# Values of Fermi velocity, maximum zone-centre phonon frequency without LO shift and formation energy for crystals that contain indium

Listed below are 6 crystals that contain indium with their Fermi velocity, maximum zone-centre phonon frequency without LO shift and formation energy. All values were computed with vdW-DF-C09 using SIESTA.

\begin{tabular}{lrrrr}
\hline
crystal & structure & mean Fermi velocity (×10⁵ m/s) & max. phonon at Γ, no LO shift (cm⁻¹) & formation energy (eV/atom) \\
\hline
InCu2Ag & F-43m & 13.069 & 191.84 & 0.088 \\
InCd2Ag & F-43m & 13.072 & 129.75 & 0.061 \\
InAu2Pd & P4/mmm & 7.108 & 171.52 & -0.274 \\
GaInSe2 & R-3m & 5.717 & 158.93 & -0.473 \\
InCuAu2 & P4/mmm & 12.106 & 177.52 & -0.076 \\
Li2InAg & F-43m & 10.468 & 372.29 & -0.272 \\
\hline
\end{tabular}

The table shows a broad positive relation between Fermi velocity and formation energy: a higher Fermi velocity usually accompanies a higher formation energy. Counter to this, InCd2Ag combines a higher Fermi velocity than InCu2Ag (13.072 ×10⁵ m/s against 13.069 ×10⁵ m/s) with a lower formation energy (0.061 eV/atom against 0.088 eV/atom). The 3 crystals that contain silver have a mean formation energy of -0.041 eV/atom, the remaining ones -0.274 eV/atom.